Using VASP 6.6.1 with PBE, the distance to the site's neighbours and change in volume per atom were calculated for 18 point defects in crystals that contain antimony, and the table below presents them side by side.

| crystal | crystal structure | defect | mean distance to neighbours (Å) | change in volume (%) |
|---|---|---|---|---|
| GaInSb2 | P3m1 | 25% Sn | 2.836 | -0.26 |
| Al3In2SbAs4 | R3m | Se-doped, cell of 30 atoms | 2.649 | 0.94 |
| YPtSb | half-Heusler | As-doped, cell of 24 atoms | 2.860 | -0.85 |
| LaPd2Sb2 | P4/nmm | 25% Pb | 2.765 | 1.99 |
| Hf2CuSb3 | P-4m2 | Pt-doped, cell of 24 atoms | 2.878 | 0.42 |
| GaInSbP | P3m1 | 11.1% Si, −2.4% biaxial strain in the (0001) plane | 2.506 | 0.47 |
| AlGa2InSb4 | Pm | 6.25% Te | 2.848 | 1.13 |
| Ga3SbAsP | P3m1 | Se-doped, cell of 24 atoms | 2.605 | -0.61 |
| AlGa2Sb3 | P3m1 | 25% Zn | 2.664 | -0.89 |
| Cu3SbSe4 | I-42m | 8.33% Cd | 2.667 | 2.65 |
| GaBSb2 | R3m | 14.3% Ge | 2.644 | 0.48 |
| InFe2Co4Sb | R-3m | Hg-doped, cell of 32 atoms | 2.776 | 0.10 |
| Al5GaSb6 | Cm | 20% Si | 2.686 | 0.28 |
| BiSb | P2_1/m | 25% Pb | 3.272 | -1.24 |
| Al4SbAs3 | R3m | C-doped, cell of 32 atoms | 2.053 | -4.42 |
| In3SbP2 | C222 | 12.5% Si | 2.599 | 0.37 |
| Ga2SbAs | R3m | Ge-doped, cell of 28 atoms | 2.494 | -0.14 |
| Ga5SbAs2P2 | R3m | Zn-doped, cell of 30 atoms | 2.490 | -0.80 |

The two ends of the table in change in volume per atom are Cu3SbSe4 with 8.33% Cd, with 2.65 %, and C-doped Al4SbAs3, with -4.42 %, the former having the largest change in volume per atom and the latter the smallest change in volume per atom. For this set of crystals, the distance to the site's neighbours and the change in volume per atom vary largely independently of one another.